Below are 7 films with (0001) faces that contain copper with their mean nearest-neighbour distance, work function and surface energy. I computed every value in VASP 6.6.1 at the PBEsol level.

```
crystal        crystal structure    film  mean nearest-neighbour distance (Å)  work function (eV)  surface energy (J/m²)
Al3Cu2(0001)               P-3m1   5.0 Å                                 2.49                 4.4                  1.313
HfCu2P2(0001)              P-3m1  12.1 Å                                 2.31                 4.6                  0.766
InCu3O2(0001)               R-3m   9.7 Å                                 1.92                 4.6                  0.166
ZrCu2P2(0001)              P-3m1  12.2 Å                                 2.32                 4.6                  0.799
Cu3Sn(0001)             P6_3/mmc   6.4 Å                                 2.62                 4.6                  1.149
Cu(0001)                P6_3/mmc   6.2 Å                                 2.50                 4.9                  1.625
CuAu2(0001)                P-3m1  19.8 Å                                 2.65                 5.0                  0.811
```

On the whole, a higher surface energy goes with a larger mean nearest-neighbour distance in this table. Against this tendency, the mean nearest-neighbour distance of Al3Cu2(0001) (2.49 Å) is smaller than that of CuAu2(0001) (2.65 Å), although Al3Cu2(0001) has a higher surface energy (1.313 J/m² against 0.811 J/m²). In this table CuAu2(0001) reaches the largest mean nearest-neighbour distance, 2.65 Å, while InCu3O2(0001) has the smallest mean nearest-neighbour distance, 1.92 Å.